### Defect formation energy and gap between filled and empty levels for a set of point defects in crystals that contain arsenic

The table below lists the defect formation energy and gap between filled and empty levels of 11 point defects in crystals that contain arsenic. All values were calculated with r2SCAN in GPAW 26.7.0.

```
crystal      crystal structure                                                     defect  defect formation energy (eV)  gap between filled and empty levels (eV)
B12AsP                     R3m                         As-on-P antisite, cell of 56 atoms                           0.8                                      2.77
Al5InAs5P                   Cm          In-on-Al antisite (site 3 of 5), cell of 36 atoms                           0.6                                      1.63
GaAlAs2                     Cm          Al-on-Ga antisite (site 1 of 2), cell of 32 atoms                          -0.4                                      1.44
Al3Sb2As                  Imm2                        As-on-Sb antisite, cell of 30 atoms                          -0.6                                      1.43
Al5AsP4                   Imm2  P-on-Al antisite (next to 2 As and 2 P), cell of 30 atoms                           3.3                                      0.20
AlGa3In2As6                 Cm          As-on-In antisite (site 2 of 2), cell of 24 atoms                           2.0                                      0.18
Al4SbAs2P                 P3m1                 As vacancy (site 1 of 2), cell of 31 atoms                           4.2                                      0.00
AlIn7Sb2As6                 Pm                 In vacancy (site 1 of 7), cell of 31 atoms                           3.6                                      0.00
Al5Ga3As8                   Cm                 As vacancy (site 6 of 6), cell of 31 atoms                           4.3                                      0.00
Al5InAs6                    Cm                          Li interstitial, cell of 25 atoms                           0.7                                      0.00
AlInAs2                     Cm                 In vacancy (site 2 of 3), cell of 23 atoms                           3.8                                      0.00
```

In most cases, a larger gap between filled and empty levels goes together with a lower defect formation energy. The As-on-P antisite in B12AsP is an exception to this trend: its gap between filled and empty levels is larger than that of the As-on-Sb antisite in Al3Sb2As (2.77 eV against 1.43 eV), yet its defect formation energy is higher (0.8 eV against -0.6 eV). All defects are treated as neutral. Their energies are given for atoms exchanged with the pure elements.